The table below lists the mean nearest-neighbour distance and band gap of 12 films that contain arsenic, as calculated with PBEsol in VASP 6.6.1.

| crystal | crystal structure | film | mean nearest-neighbour distance (Å) | band gap (eV) |
|---|---|---|---|---|
| NbAs2(100) | C2/m | 8.1 Å | 2.613 | 0.0 |
| Nb2AsP(010) | Imm2 | 8.5 Å | 2.506 | 0.0 |
| Al2AsN(110) | – | 8 Å, N at the surface | 2.061 | 0.0 |
| NiAs2(001) | C2/c | 7.9 Å | 2.328 | 0.0 |
| NiAs(10-10) | NiAs type | 15.6 Å | 2.383 | 0.0 |
| In3Sb2As(11-20) | P3m1 | 6.8 Å | 2.730 | 0.2 |
| In2AsN(11-20) | R3m | 7.7 Å | 2.245 | 0.3 |
| CaAgAs(11-20) | P6_3/mmc | 4.4 Å | 2.707 | 0.5 |
| BaCdAsF(100) | P4/nmm | 6.6 Å | 2.588 | 0.6 |
| GaInAsP(11-20) | R3m | 8.1 Å | 2.429 | 1.2 |
| GaInAs2(100) | Pmn2_1 | 4.1 Å | 2.450 | 1.7 |
| PbSbAsO6(11-20) | P312 | 5.1 Å | 1.870 | 2.8 |

The mean nearest-neighbour distance ranges from 1.870 Å for PbSbAsO6(11-20) to 2.730 Å for In3Sb2As(11-20). Comparing mean nearest-neighbour distance with band gap across the table does not reveal a consistent trend.